## Defect formation energy and maximum shift of a host atom of fluorine interstitials

The table lists defect formation energy and maximum shift of a host atom for 11 fluorine interstitials, all calculated at the SevenNet-0+D3(BJ) level with SevenNet.

```
crystal   crystal structure                                                                     defect  defect formation energy (eV)  max. shift of a host atom (Å)
SiO2               P4_2/mnm  F interstitial, +1.2% biaxial strain in the (001) plane, cell of 25 atoms                           3.3                            0.3
MgSiO3                 C2/m                                           F interstitial, cell of 31 atoms                           1.4                            0.6
K2GeF6                P-3m1                                           F interstitial, cell of 28 atoms                           0.8                            0.6
AlF3              ReO3 type                                           F interstitial, cell of 33 atoms                           0.5                            0.0
CaF2               fluorite                                           F interstitial, cell of 25 atoms                           0.2                            0.1
CdPtF6                  R-3                                           F interstitial, cell of 33 atoms                           0.1                            1.1
Sc7InN8                Cmmm                                           F interstitial, cell of 33 atoms                          −0.3                            0.2
Y3Sc4N7                C2/m                                           F interstitial, cell of 43 atoms                          −1.3                            0.3
CdSe               wurtzite                                           F interstitial, cell of 37 atoms                          −2.1                            0.2
Ca3SnSe4               Pmmm                                           F interstitial, cell of 33 atoms                          −3.2                            0.4
CaH2                   Pnma                                           F interstitial, cell of 25 atoms                          −3.8                            3.0
```

The defect formation energy and the maximum shift of a host atom do not follow each other in any clear way here. Averaged over the 3 crystals that contain calcium, the maximum shift of a host atom is 1.2 Å, against 0.4 Å for the rest. The maximum shift of a host atom ranges from 0.0 Å for the F interstitial in AlF3 to 3.0 Å for the F interstitial in CaH2. Neutral defects only. Atoms are exchanged with the pure elements in computing the energies.